This table holds calculated values of the minimum optical phonon frequency and volume per atom for 13 crystals that contain gallium. The calculations were done in UPET at the PET-OMat-S level.

```
crystal             min. optical phonon at Γ (cm⁻¹)  volume per atom (Å³)
ZnGa6SiN8 (P-42m)                            139.86                  11.5
Al2GaAsN4 (I-42m)                            133.11                  12.1
GaCu6Bi (Pmm2)                                53.30                  14.5
NbMnGa2 (Pmn2_1)                              73.50                  15.3
GaIn5N6 (Pm)                                  73.43                  15.3
Al3GaPd2 (Fmm2)                               68.11                  16.6
ZnGa2 (P4/mmm)                                20.13                  18.3
LaGa3Pd2 (P6/mmm)                             43.75                  18.8
Ga8As3P5 (Pm)                                 51.86                  21.9
Ga2In2As3N (Pm)                               38.00                  22.9
AlGa3Sb2As2 (P3m1)                            37.14                  27.0
Ca2GaCuSe4 (I-42m)                            51.65                  28.7
GaIn7Sb2As6 (Pm)                              36.46                  30.5
```

Crystals with a larger volume per atom mostly have a lower minimum optical phonon frequency, although this is a tendency rather than a strict rule. An exception appears with Ca2GaCuSe4 and ZnGa2. The minimum optical phonon frequency of Ca2GaCuSe4 is higher (51.65 cm⁻¹, against 20.13 cm⁻¹ for ZnGa2), even though Ca2GaCuSe4 has the larger volume per atom (28.7 Å³, against 18.3 Å³). The largest volume per atom in the table belongs to GaIn7Sb2As6 (30.5 Å³). The smallest volume per atom belongs to ZnGa6SiN8 (11.5 Å³).